The following table gives 18 crystals that contain fluorine together with their minimum direct gaps, as obtained from LDA calculations run in GPAW. Keep in mind that a different method, r2SCAN, was used to relax the crystal structures before these calculations were done. The mean atomic mass, by contrast, is not a result of the calculations. It can be found from the formula.

```
crystal      structure  minimum direct gap (eV)  mean atomic mass (u)
Hg2IF             I4mm                    2.639                136.77
PbF2              Pnma                    4.311                 81.73
Cs2ClF            R-3m                    4.580                 80.07
Cs2PtCl3F3        Fmm2                    1.875                 69.36
CsSnF3             R3c                    3.640                 61.72
Sc2In2As3F3         C2                    0.238                 60.13
Cs2PtH3F3         Fmm2                    2.611                 57.88
CsGeF3             R3c                    4.124                 52.51
KBaGeO3F         P-6m2                    2.742                 45.15
Rb2SnF6          Fm-3m                    5.459                 44.85
Sn2OF5            C2/m                    2.592                 43.55
CsNa2ScF6         I4/m                    4.908                 33.78
Na3InF6          Fm-3m                    4.671                 29.78
KSrCO3F          P-6m2                    3.871                 29.39
K2SiF6           Fm-3m                    7.164                 24.47
MgF2            rutile                    6.733                 20.77
BeF2            P3_121                    8.318                 15.67
NaHF2             R-3m                    6.939                 15.50
```

A larger minimum direct gap and a lower mean atomic mass tend to go together in these crystals, even if not every crystal fits the pattern. Look at Cs2ClF and Sn2OF5 to see that the rule is not strict: Cs2ClF has a larger minimum direct gap (4.580 eV against 2.592 eV), but a higher mean atomic mass (80.07 u against 43.55 u). The minimum direct gap is largest for BeF2 (8.318 eV) and smallest for Sc2In2As3F3 (0.238 eV).